## Notes on crystals of space group Imm2: effective hole mass, band gap, effective electron mass and density

Calculations with r2SCAN in the unnamed plane-wave code give the effective hole mass, band gap, effective electron mass and density of 12 crystals of space group Imm2. The table collects the results.

```
crystal      hole mass (mₑ)  band gap (eV)  electron mass (mₑ)  density (g/cm³)
TiSnP2N6               0.90            1.2               0.831              3.9
Al2Se2S                1.25            2.7               0.379              3.3
Mg2CdWSe6              0.48            0.4               0.327              4.4
CdSiO3                 0.87            2.3               0.315              6.4
Cu2GeTeS2              0.24            0.3               0.258              5.2
Mg5Hg2Te6Se            0.49            1.6               0.174              4.9
Zn4BeTe2Se3            0.31            1.8               0.147              5.3
BeHg2S3                0.30            0.9               0.134              6.5
MgCdHgTe3              0.22            1.0               0.097              5.7
Al2In3As5              0.15            0.9               0.067              4.9
Ga2In3As2P3            0.14            0.8               0.063              4.9
In5As3P2               0.08            0.4               0.031              5.2
```

A trend is visible. Crystals with a larger effective hole mass mostly show a larger band gap. Not every pair follows this. Mg2CdWSe6 has an effective hole mass of 0.48 mₑ, and MgCdHgTe3 one of 0.22 mₑ. The band gap of Mg2CdWSe6 is smaller, however, at 0.4 eV compared with 1.0 eV. Another exception appears when Cu2GeTeS2 is compared with Ga2In3As2P3. Cu2GeTeS2 has a larger effective hole mass (0.24 mₑ against 0.14 mₑ). Its band gap is still smaller (0.3 eV against 0.8 eV).